Let us work through a set of 7 crystals that contain cadmium. Their volume per atom and density were calculated with the unnamed plane-wave code at the revPBE+D4 level and are listed below. One column is different: the mean atomic mass is simply taken from the formula of each crystal.

\begin{tabular}{lrrrr}
\hline
crystal & structure & volume per atom (Å³) & mean atomic mass (u) & density (g/cm³) \\
\hline
CdO & rock salt & 13.2 & 64.2 & 8.065 \\
CdTe & rock salt & 27.3 & 120.0 & 7.312 \\
CdF2 & fluorite & 13.7 & 50.1 & 6.083 \\
CdTe & zinc blende & 34.5 & 120.0 & 5.769 \\
CdSe & zinc blende & 28.5 & 95.7 & 5.577 \\
CdS & zinc blende & 25.0 & 72.2 & 4.806 \\
CdS & wurtzite & 25.0 & 72.2 & 4.800 \\
\hline
\end{tabular}

The volume per atom ranges from 13.2 Å³ for CdO up to 34.5 Å³ for CdTe (zinc blende). Comparing the columns, crystals with a larger volume per atom mostly have a higher mean atomic mass as well. An exception appears with CdF2 and CdO. Although CdF2 has the larger volume per atom (13.7 Å³ against 13.2 Å³), its mean atomic mass of 50.1 u is lower than the 64.2 u of CdO. A simple case is CdS (zinc blende) 25.0 Å³, CdSe 28.5 Å³, CdTe (zinc blende) 34.5 Å³. Moving down the group, the volume per atom increases at every step. Among the crystals, 3 have the zinc-blende structure. Their volume per atom averages 29.3 Å³, and that of the other crystals averages 19.8 Å³.